PBEsol calculations in the unnamed plane-wave code supplied the defect formation energy and gap between filled and empty levels of the 15 point defects in crystals that contain oxygen in the following table.

```json
[
  {"crystal": "Zr3GeO8", "crystal structure": "Cmmm", "defect": "H interstitial, cell of 25 atoms", "defect formation energy (eV)": 0.67, "gap between filled and empty levels (eV)": 0.00},
  {"crystal": "NaTi2BiO6", "crystal structure": "R3", "defect": "Bi-on-Ti antisite (6-fold site), cell of 40 atoms", "defect formation energy (eV)": 7.64, "gap between filled and empty levels (eV)": 0.00},
  {"crystal": "Na3LiAl4O8", "crystal structure": "C2", "defect": "Al vacancy (site 1 of 3), cell of 31 atoms", "defect formation energy (eV)": 12.61, "gap between filled and empty levels (eV)": 0.00},
  {"crystal": "GeBi2O5", "crystal structure": "Cmc2_1", "defect": "Bi vacancy, cell of 31 atoms", "defect formation energy (eV)": 6.73, "gap between filled and empty levels (eV)": 0.00},
  {"crystal": "Mg5ZnO6", "crystal structure": "Cm", "defect": "Mg vacancy (site 5 of 5), cell of 35 atoms", "defect formation energy (eV)": 8.15, "gap between filled and empty levels (eV)": 0.00},
  {"crystal": "Sc2SeO2", "crystal structure": "I4/mmm", "defect": "O vacancy, cell of 24 atoms", "defect formation energy (eV)": 5.70, "gap between filled and empty levels (eV)": 0.11},
  {"crystal": "YNbO4", "crystal structure": "C2/c", "defect": "O vacancy (3-fold site), cell of 23 atoms", "defect formation energy (eV)": 6.20, "gap between filled and empty levels (eV)": 0.73},
  {"crystal": "AlIn2Cu3O6", "crystal structure": "C2/m", "defect": "O vacancy (next to 2 Al, 1 Cu and 1 In), cell of 35 atoms", "defect formation energy (eV)": 4.07, "gap between filled and empty levels (eV)": 1.18},
  {"crystal": "Al2Cd3SnO8", "crystal structure": "Cm", "defect": "O vacancy (site 8 of 8), cell of 27 atoms", "defect formation energy (eV)": 2.14, "gap between filled and empty levels (eV)": 1.21},
  {"crystal": "Al2Ga2SnO8", "crystal structure": "C2/m", "defect": "O vacancy (site 3 of 4), cell of 38 atoms", "defect formation energy (eV)": 5.76, "gap between filled and empty levels (eV)": 1.84},
  {"crystal": "Ga4CdO7", "crystal structure": "C2/c", "defect": "O interstitial, cell of 25 atoms", "defect formation energy (eV)": 1.62, "gap between filled and empty levels (eV)": 1.86},
  {"crystal": "MgZnO2", "crystal structure": "P3m1", "defect": "O vacancy (next to 1 Mg and 3 Zn), cell of 35 atoms", "defect formation energy (eV)": 4.31, "gap between filled and empty levels (eV)": 2.03},
  {"crystal": "K3NbO8", "crystal structure": "I-42m", "defect": "O vacancy (3-fold site), cell of 23 atoms", "defect formation energy (eV)": 0.00, "gap between filled and empty levels (eV)": 2.74},
  {"crystal": "Ba2CaWO6", "crystal structure": "I4/m", "defect": "Ba-on-Ca antisite, cell of 40 atoms", "defect formation energy (eV)": 2.55, "gap between filled and empty levels (eV)": 2.82},
  {"crystal": "Y3Sc2Al3O12", "crystal structure": "Ia-3d", "defect": "Y-on-Sc antisite, cell of 80 atoms", "defect formation energy (eV)": 0.62, "gap between filled and empty levels (eV)": 4.30}
]
```

The gap between filled and empty levels and the defect formation energy broadly run against each other: crystals whose gap between filled and empty levels is larger mostly have a lower defect formation energy. A departure from this is found for the O vacancy in Al2Ga2SnO8 and the H interstitial in Zr3GeO8. Although the gap between filled and empty levels of the O vacancy in Al2Ga2SnO8 is larger (1.84 eV versus 0.00 eV), its defect formation energy is higher (5.76 eV versus 0.67 eV). Defect energies are for neutral defects, with atoms exchanged with the pure elements.